## Mean nearest-neighbour distance and density of states near the Fermi level across single layers

Below are mean nearest-neighbour distance and density of states near the Fermi level of 13 single layers, calculated with GFN1-xTB using tblite.

| crystal | mean nearest-neighbour distance (Å) | DOS within 0.2 eV of the Fermi level (states/eV per atom) |
|---|---|---|
| Pt2WS6 | 2.399 | 0.87 |
| ReWMo2Se8 | 2.538 | 0.36 |
| Nb3SnS8 | 2.416 | 0.85 |
| NbWMoS6 | 2.422 | 0.63 |
| ReMo3S8 | 2.442 | 0.30 |
| TaNbMo2Se8 | 2.542 | 0.65 |
| Nb2WMoS8 | 2.425 | 0.74 |
| Nb2WMoSe2S6 | 2.428 | 0.85 |
| Nb2MoSeS5 | 2.443 | 1.04 |
| LiC12 | 1.500 | 0.12 |
| NbMo2Se3S3 | 2.476 | 0.73 |
| WS2 | 2.417 | 0.29 |
| Nb2ReMoS8 | 2.419 | 0.58 |

Here the density of states near the Fermi level and the mean nearest-neighbour distance look unrelated. The highest density of states near the Fermi level belongs to Nb2MoSeS5 (1.04 states/eV per atom) and the lowest to LiC12 (0.12 states/eV per atom). Mean density of states near the Fermi level: 0.76 states/eV per atom for the 8 crystals that contain niobium, 0.39 states/eV per atom for the others.